### Point defects in crystals that contain tellurium: outward shift of the neighbours, defect formation energy and maximum shift of a host atom

Here we collect calculated outward shift of the neighbours, defect formation energy and maximum shift of a host atom for 11 point defects in crystals that contain tellurium. The calculations used PET-OMAD-S and were run in UPET 0.3.1.

```
crystal	crystal structure	defect	mean outward shift of neighbours (Å)	defect formation energy (eV)	max. shift of a host atom (Å)
WTe2	–	W vacancy, sheet, cell of 35 atoms	-0.060	1.9	0.28
Cd2TeSe	P-4m2	Cd-on-Te antisite, cell of 32 atoms	-0.151	2.3	0.83
ZnHg2Te3	Cm	Zn vacancy (site 1 of 2), cell of 23 atoms	-0.207	1.9	0.28
Ge2TeS	R3m	S vacancy, cell of 27 atoms	0.019	2.0	0.11
Ge3TeSeS	Cm	Se-on-Te antisite, cell of 24 atoms	-0.075	-0.3	0.14
PtTeSe	P3m1	Pt-on-Te antisite, cell of 27 atoms	-0.116	1.6	0.38
Cd2HgTe3	I-4m2	Te vacancy (next to 2 Cd and 2 Hg), cell of 29 atoms	-0.144	1.8	0.95
Bi4P2Te5Se	P3m1	Bi vacancy (site 1 of 4), cell of 35 atoms	-0.041	1.4	0.17
Bi5SbTe9	–	Te vacancy (site 7 of 9), sheet, cell of 29 atoms	-0.103	1.3	0.22
CdHg3Te4	Pmm2	Hg vacancy (site 2 of 4), cell of 31 atoms	-0.322	1.6	0.40
ZnCd4Te5	R3m	Te vacancy (site 1 of 5), cell of 29 atoms	-0.444	2.4	0.84
```

The outward shift of the neighbours and the maximum shift of a host atom tend to move in opposite directions here: a larger outward shift of the neighbours usually comes with a smaller maximum shift of a host atom. The Te vacancy in Cd2HgTe3 and the Hg vacancy in CdHg3Te4 go against this trend. The Te vacancy in Cd2HgTe3 has the larger outward shift of the neighbours of the two (-0.144 Å against -0.322 Å), yet its maximum shift of a host atom (0.95 Å) is larger than that of the Hg vacancy in CdHg3Te4 (0.40 Å). If we separate out the 4 crystals that contain cadmium, their mean outward shift of the neighbours comes to -0.265 Å, against -0.083 Å for the rest. The outward shift of the neighbours is largest for the S vacancy in Ge2TeS (0.019 Å) and smallest for the Te vacancy in ZnCd4Te5 (-0.444 Å).

All defects considered here are neutral. Their energies refer to exchange of atoms with the pure elements.